Below are the density and mean nearest-neighbour distance of 8 crystals that contain arsenic. The values come from rev-vdW-DF2 calculations done in VASP 6.6.1, not from measurement. Keep in mind that the mean atomic mass comes from the formula alone, not from the calculations.

| crystal | structure | density (g/cm³) | mean atomic mass (u) | mean nearest-neighbour distance (Å) |
|---|---|---|---|---|
| GaInAsI | P-6m2 | 4.59 | 96.6 | 2.774 |
| W4As4IBr3 | Pm | 8.86 | 116.8 | 2.598 |
| GaAs | wurtzite | 5.15 | 72.3 | 2.472 |
| AsP | Cmc2_1 | 4.19 | 52.9 | 2.394 |
| Au3AsSeS2 | Cm | 8.51 | 115.6 | 2.364 |
| Fe2AsPSe6 | Cm | 5.58 | 69.1 | 2.325 |
| As4SeO | Pc | 5.37 | 65.8 | 2.280 |
| AlBAs2 | P-62m | 3.92 | 46.9 | 2.087 |

The mean atomic mass and the density broadly follow each other in this table: where one is higher, the other is mostly higher. An example that does not fit is GaInAsI, whose mean atomic mass (96.6 u) is higher than that of Fe2AsPSe6 (69.1 u), although its density (4.59 g/cm³) is lower than that of Fe2AsPSe6 (5.58 g/cm³).

The lower density of GaInAsI comes from the room its atoms take up. The volume per atom is 34.9 Å³ for GaInAsI and 20.6 Å³ for Fe2AsPSe6, and this outweighs the heavier atoms of GaInAsI, because density is mean atomic mass divided by volume per atom. The highest density belongs to W4As4IBr3, at 8.86 g/cm³. The lowest belongs to AlBAs2, at 3.92 g/cm³.